This table lists the elastic constant C44, volume per atom and Poisson's ratio of 8 crystals that contain strontium, calculated with MACE-MPA-0 in MACE.

```
crystal             C44 (GPa)  volume per atom (Å³)  Poisson's ratio
SrCl2 (fluorite)         8.46                  28.9             0.34
BaSr3 (Fm-3m)           11.32                  56.2             0.33
K3Sr (Cu3Au type)        2.46                  68.4             0.31
BaSrHfTaO6 (F-43m)      61.32                  14.2             0.29
SrZn2AsP (P3m1)         26.13                  22.0             0.28
SrHf2PbO6 (P4/mmm)      74.90                  14.3             0.27
BaSr2Sn3O9 (P-3m1)      83.95                  14.1             0.26
SrHfZn2 (P4/mmm)        33.62                  22.8             0.23
```

The Poisson's ratio ranges from 0.23 for SrHfZn2 up to 0.34 for SrCl2. There is a general tendency here: the elastic constant C44 is mostly lower where the Poisson's ratio is higher. SrHf2PbO6 and SrHfZn2 go against the trend. With 0.27 against 0.23, SrHf2PbO6 has the higher Poisson's ratio, yet its elastic constant C44 of 74.90 GPa is higher than the 33.62 GPa of SrHfZn2. For the 3 crystals that contain hafnium, the mean Poisson's ratio comes to 0.26. The remaining crystals average 0.30.